Calculated values of the minimum direct gap and volume per atom for 11 crystals that contain zinc are collected in the table. The calculations used PBE+D3 in CP2K.

| crystal | structure | minimum direct gap (eV) | volume per atom (Å³) |
|---|---|---|---|
| MgZnF4 | Cmmm | 4.7 | 11.8 |
| CdZnS2 | P-4m2 | 1.4 | 22.4 |
| Zn4SiSnO8 | F-43m | 1.3 | 11.0 |
| Zn2As3I | C2/c | 1.2 | 23.7 |
| Zn5SnS6 | P3m1 | 0.9 | 21.3 |
| Zn4Te2SeS | Amm2 | 0.9 | 24.9 |
| ZnIn2Te4 | I-4 | 0.8 | 33.7 |
| Zn2CdTe3 | P3m1 | 0.8 | 30.8 |
| ZnCdSe2 | P-4m2 | 0.8 | 25.8 |
| ZnCd4Se5 | Imm2 | 0.6 | 27.5 |
| ZnTe | P6_222 | 0.4 | 26.0 |

On the whole, the minimum direct gap is smaller where the volume per atom is larger. The tendency does not hold for ZnIn2Te4 and ZnTe: ZnIn2Te4 has the larger volume per atom, 33.7 Å³ against 26.0 Å³, but a larger minimum direct gap, 0.8 eV against 0.4 eV.